Each row of the table is one of 10 point defects in crystals that contain silicon. The columns hold density of states near the Fermi level and change in volume per atom, and these were computed in the unnamed plane-wave code with HSE12.

| crystal | crystal structure | defect | DOS within 0.4 eV of the Fermi level (states/eV per atom) | change in volume (%) |
|---|---|---|---|---|
| TiCoSi | P-62m | Ni-doped, cell of 27 atoms | 0.26 | 0.3 |
| Mo5Si3 | I4/mcm | 10% V | 0.37 | -1.3 |
| Si2Ge9C | P3m1 | P-doped, cell of 36 atoms | 0.10 | 0.0 |
| Hf3Si2 | P4/mbm | Sb-doped, cell of 30 atoms | 0.43 | 1.6 |
| BaSi2 | P6/mmm | K-doped, cell of 36 atoms | 0.41 | 0.0 |
| Zr5Si3 | P6_3/mcm | Ta-doped, cell of 32 atoms | 0.34 | -0.9 |
| TiTa2Si2 | P4/mbm | Ge-doped, cell of 30 atoms | 0.20 | 0.5 |
| AlCo2Si2 | P-3m1 | Sn-doped, cell of 45 atoms | 0.20 | 1.5 |
| Hf2Ni2Si3 | Cmcm | As-doped, cell of 28 atoms | 0.25 | 0.6 |
| NiSi | P2_13 | C-doped, cell of 32 atoms | 0.16 | -1.4 |

The change in volume per atom is largest for Sb-doped Hf3Si2 (1.6 %) and smallest for C-doped NiSi (-1.4 %). The change in volume per atom and the density of states near the Fermi level show no clear relation in this table.